## Calculated minimum optical phonon frequency, mean nearest-neighbour distance and maximum zone-centre phonon frequency without LO shift of crystals that contain lead

The table lists the minimum optical phonon frequency, mean nearest-neighbour distance and maximum zone-centre phonon frequency without LO shift of 8 crystals that contain lead, calculated with PBEsol in GPAW.

```
crystal              min. optical phonon at Γ (cm⁻¹)  mean nearest-neighbour distance (Å)  max. phonon at Γ, no LO shift (cm⁻¹)
SnPbO3 (P4mm)                                 -65.92                                 2.13                                646.20
SnPbTeS (R3m)                                  35.35                                 2.97                                162.31
CdPb2Te2S (P-3m1)                              48.83                                 2.98                                186.03
FeRu2Pb (Heusler)                             165.49                                 2.70                                194.72
SrPbF4 (R-3m)                                  65.71                                 2.51                                302.17
CdPb2SeS2 (P3m1)                               48.72                                 2.85                                233.61
Au2Pb (cubic Laves)                           -31.50                                 2.98                                190.73
SnPbSeS (Pmm2)                                 32.78                                 2.86                                137.86
```

The mean nearest-neighbour distance generally runs against the maximum zone-centre phonon frequency without LO shift: a higher maximum zone-centre phonon frequency without LO shift mostly comes with a smaller mean nearest-neighbour distance. Against this tendency, Au2Pb combines a higher maximum zone-centre phonon frequency without LO shift than SnPbSeS (190.73 cm⁻¹ against 137.86 cm⁻¹) with a mean nearest-neighbour distance that is larger (2.98 Å against 2.86 Å). Entries with a negative sign represent imaginary phonon frequencies. Their presence means the structure, in this form, is not dynamically stable.